## Computed ionisation energy, band gap and electron affinity for films with (010) faces

The table lists the ionisation energy, band gap and electron affinity of 18 films with (010) faces, calculated with TPSS in VASP. Before these calculations, the structures were relaxed with PBEsol.

| crystal | crystal structure | film | ionisation energy (eV) | band gap (eV) | electron affinity (eV) |
|---|---|---|---|---|---|
| SnSiO4(010) | Cmmm | 16.1 Å | 7.1 | 1.62 | 5.51 |
| HfTiO4(010) | P2_12_12 | 5.1 Å | 6.7 | 3.15 | 3.59 |
| AlHO2(010) | Pnma | 7.1 Å | 6.5 | 4.18 | 2.31 |
| MgZn3SeS3(010) | Cm | 9.7 Å | 6.1 | 2.82 | 3.30 |
| GeSe2(010) | Fdd2 | 15.7 Å | 5.9 | 1.52 | 4.35 |
| Y2HfGeO7(010) | Cm | 13.9 Å | 5.6 | 3.95 | 1.69 |
| Al3AsP2(010) | Imm2 | 17.6 Å | 5.6 | 1.02 | 4.53 |
| Al4Sb3As(010) | Cm | 4.3 Å | 5.3 | 1.59 | 3.69 |
| TiSiN2O(010) | Cc | 11.6 Å | 5.2 | 1.93 | 3.22 |
| AlBN2(010) | Pmc2_1 | 5.0 Å | 5.1 | 1.97 | 3.15 |
| In3As2P(010) | Imm2 | 19.2 Å | 4.9 | 0.68 | 4.22 |
| BaSn2PbS4(010) | – | 12 Å, Pb at the surface | 4.9 | 1.88 | 3.01 |
| Ga3InSbAs3(010) | Cm | 10.4 Å | 4.8 | 0.69 | 4.12 |
| BiSbTe2Se(010) | Cm | 4.3 Å | 4.8 | 1.31 | 3.50 |
| Ge2TeS(010) | Cm | 11.9 Å | 4.8 | 0.75 | 4.03 |
| LaYSc2O6(010) | Cm | 5.2 Å | 4.3 | 2.93 | 1.33 |
| BaSnS2(010) | – | 12 Å, Ba at the surface | 3.7 | 1.91 | 1.80 |
| HfO2(010) | P2_1/c | 10.3 Å | 3.5 | 1.97 | 1.56 |

The band gap ranges from 0.68 eV for In3As2P(010) to 4.18 eV for AlHO2(010). Crystals with a larger electron affinity tend to have a smaller band gap. Compared with BaSnS2(010), HfTiO4(010) goes against the tendency. Its electron affinity is larger (3.59 eV against 1.80 eV), but its band gap is larger (3.15 eV against 1.91 eV). For the 7 crystals that contain oxygen, the mean band gap is 2.82 eV, against 1.47 eV for the rest.